LDA calculations in SIESTA 5.4.2 supply the minimum direct gaps for the 14 crystals that contain zinc of this table. Structural relaxation preceded these calculations and used PBE. Unlike the other columns, the mean atomic mass follows directly from the formula. These calculations say nothing about whether every crystal listed can be made, and some are known only on paper.

<table>
<tr><th>crystal</th><th>structure</th><th>minimum direct gap (eV)</th><th>mean atomic mass (u)</th></tr>
<tr><td>Zn3Cd3TeSe3S2</td><td>P31m</td><td>0.8</td><td>80.17</td></tr>
<tr><td>ZnAl2Se4</td><td>I-42m</td><td>1.8</td><td>62.18</td></tr>
<tr><td>HfZnO3</td><td>Cm</td><td>3.1</td><td>58.37</td></tr>
<tr><td>HfZnF6</td><td>Fm-3m</td><td>6.5</td><td>44.73</td></tr>
<tr><td>MgZn4S5</td><td>R3m</td><td>2.1</td><td>44.61</td></tr>
<tr><td>Zn5CdO6</td><td>P3m1</td><td>0.2</td><td>44.61</td></tr>
<tr><td>CaZn2SnO4</td><td>C2/m</td><td>1.4</td><td>44.19</td></tr>
<tr><td>MgZnSn2O6</td><td>Pmc2_1</td><td>1.3</td><td>42.31</td></tr>
<tr><td>Li2Zn2AsP</td><td>R3m</td><td>0.9</td><td>41.76</td></tr>
<tr><td>Zn3SiO5</td><td>P4/nmm</td><td>1.8</td><td>33.80</td></tr>
<tr><td>NaZnHCl2</td><td>Pmmm</td><td>3.2</td><td>32.06</td></tr>
<tr><td>MgZnO2</td><td>P3m1</td><td>1.8</td><td>30.42</td></tr>
<tr><td>ZnSiN2</td><td>R3m</td><td>0.8</td><td>30.37</td></tr>
<tr><td>MgZnAl4O8</td><td>F-43m</td><td>4.4</td><td>23.26</td></tr>
</table>

The minimum direct gap and the mean atomic mass vary here without a clear connection. Of the crystals listed, HfZnF6 has the largest minimum direct gap, at 6.5 eV, and Zn5CdO6 the smallest, at 0.2 eV.